For 13 crystals of space group Imma that contain oxygen, the mean nearest-neighbour distance and shear modulus were calculated with SevenNet-0 using SevenNet, and the results are collected in the following table. The column for the mean atomic mass requires no calculation, as its values are determined by the chemical formula alone.

| crystal | mean nearest-neighbour distance (Å) | mean atomic mass (u) | shear modulus (GPa) |
|---|---|---|---|
| MgAl2O4 | 1.8601 | 20 | 109.60 |
| AlGaO3 | 1.8586 | 29 | 102.36 |
| MgZnGeO4 | 1.8904 | 32 | 73.87 |
| TiMnZnO4 | 2.0074 | 33 | 49.74 |
| AlInO3 | 1.9616 | 38 | 87.50 |
| LaAlO3 | 2.0300 | 43 | 88.70 |
| ZnCdGeO4 | 1.9964 | 45 | 49.17 |
| ZnGeSnO4 | 2.0946 | 46 | 36.76 |
| Zr2CO | 2.3097 | 53 | 84.80 |
| CaTa2SnO7 | 2.0781 | 58 | 79.93 |
| SrPbO3 | 2.2633 | 69 | 41.93 |
| LaLuO3 | 2.2294 | 72 | 62.26 |
| BaPbO3 | 2.3101 | 79 | 29.22 |

Of the crystals listed, MgAl2O4 has the highest shear modulus (109.60 GPa), while the lowest shear modulus belongs to BaPbO3 (29.22 GPa). The shear modulus and the mean atomic mass broadly move in opposite directions. Where the shear modulus is higher, the mean atomic mass is usually lower. Comparing Zr2CO with TiMnZnO4 shows a departure from the tendency: Zr2CO has the higher shear modulus (84.80 GPa versus 49.74 GPa) but the higher mean atomic mass (53 u versus 33 u). The 4 crystals that contain aluminium have a mean shear modulus of 97.04 GPa, while the mean for the remaining crystals is 56.41 GPa.